# Films with (010) faces: density of states near the Fermi level and work function

Here we look at 11 films with (010) faces. For each of them the table gives the density of states near the Fermi level and work function, calculated with r2SCAN in VASP 6.6.1. These calculations start from structures that had been relaxed with PBE, not with the method used for the values themselves.

| crystal | crystal structure | film | DOS within 0.2 eV of the Fermi level (states/eV per atom) | work function (eV) |
|---|---|---|---|---|
| Si5SnC2(010) | Cm | 8.9 Å | 0.2 | 4.9 |
| PtIrSi2(010) | P2_1/m | 3.6 Å | 0.5 | 4.8 |
| CoNiSiGe(010) | Pmn2_1 | 10.6 Å | 0.7 | 4.8 |
| VCoSi(010) | Pnma | 5.3 Å | 1.3 | 4.7 |
| TiGe2(010) | Fddd | 8.7 Å | 0.5 | 4.5 |
| W2Mo(010) | Cmmm | 19.1 Å | 0.8 | 4.0 |
| TiWSi2(010) | P-6m2 | 4.5 Å | 0.9 | 3.8 |
| Zr2TiNbN4(010) | C2/m | 4.7 Å | 0.5 | 3.1 |
| LaSi(010) | Pnma | 6.0 Å | 1.0 | 3.0 |
| ZrTi2N3(010) | Immm | 4.4 Å | 0.5 | 2.5 |
| ZrHf4N5(010) | Immm | 9.1 Å | 0.4 | 2.1 |

For these crystals the density of states near the Fermi level does not follow the work function in any clear way. Among the crystals in the table, VCoSi(010) has the highest density of states near the Fermi level (1.3 states/eV per atom), and Si5SnC2(010) has the lowest density of states near the Fermi level (0.2 states/eV per atom). On average, the density of states near the Fermi level is 0.5 states/eV per atom for the 3 crystals that contain zirconium and 0.7 states/eV per atom for the rest.